Films with (10-10) faces: surface energy and mean nearest-neighbour distance

This screening covers 16 films with (10-10) faces. For each crystal, the surface energy and mean nearest-neighbour distance were computed at the EAM level using LAMMPS 22 Jul 2025.

| crystal | crystal structure | film | surface energy (J/m²) | mean nearest-neighbour distance (Å) |
|---|---|---|---|---|
| Mg(10-10) | hcp | 22.0 Å | 0.4 | 3.1586 |
| Mg5Au(10-10) | R32 | 4.6 Å | 0.6 | 2.9616 |
| MgAl(10-10) | R-3m | 4.4 Å | 0.8 | 2.8858 |
| AlAg(10-10) | P-3m1 | 7.7 Å | 1.0 | 2.8125 |
| TaAl(10-10) | R-3m | 6.7 Å | 1.4 | 2.7760 |
| ZrAl2(10-10) | P6_3/mmc | 4.6 Å | 1.2 | 2.7706 |
| W2Mo(10-10) | P-3m1 | 7.7 Å | 3.0 | 2.6685 |
| TaCu(10-10) | R-3m | 6.4 Å | 1.7 | 2.5920 |
| NiAu(10-10) | R-3m | 4.1 Å | 1.4 | 2.5482 |
| Cu2Ag(10-10) | P-3m1 | 7.0 Å | 1.1 | 2.5431 |
| Cu(10-10) | hcp | 13.1 Å | 1.3 | 2.5325 |
| NiPt(10-10) | R-3m | 5.4 Å | 2.6 | 2.5118 |
| NiCu2Ag(10-10) | P-3m1 | 4.6 Å | 1.3 | 2.4910 |
| TaCo2(10-10) | P6_3/mmc | 8.3 Å | 2.3 | 2.4661 |
| Co(10-10) | hcp | 8.6 Å | 2.4 | 2.4557 |
| Al3CoNi2(10-10) | P-3m1 | 10.5 Å | 2.6 | 2.4276 |

In this table, the surface energy mostly falls as the mean nearest-neighbour distance rises. A few crystals may depart from this. An example against the trend is W2Mo(10-10). Its mean nearest-neighbour distance of 2.6685 Å exceeds the 2.4910 Å of NiCu2Ag(10-10). Its surface energy of 3.0 J/m² is nonetheless higher than that of NiCu2Ag(10-10), which is 1.3 J/m².

The mean nearest-neighbour distance of Mg(10-10) is the largest in this set, at 3.1586 Å. At the other end, Al3CoNi2(10-10) has a mean nearest-neighbour distance of 2.4276 Å. The mean nearest-neighbour distance of NiPt(10-10) (2.5118 Å) is close to that of NiCu2Ag(10-10) (2.4910 Å). The surface energy, however, is 2.6 J/m² for NiPt(10-10) and 1.3 J/m² for NiCu2Ag(10-10).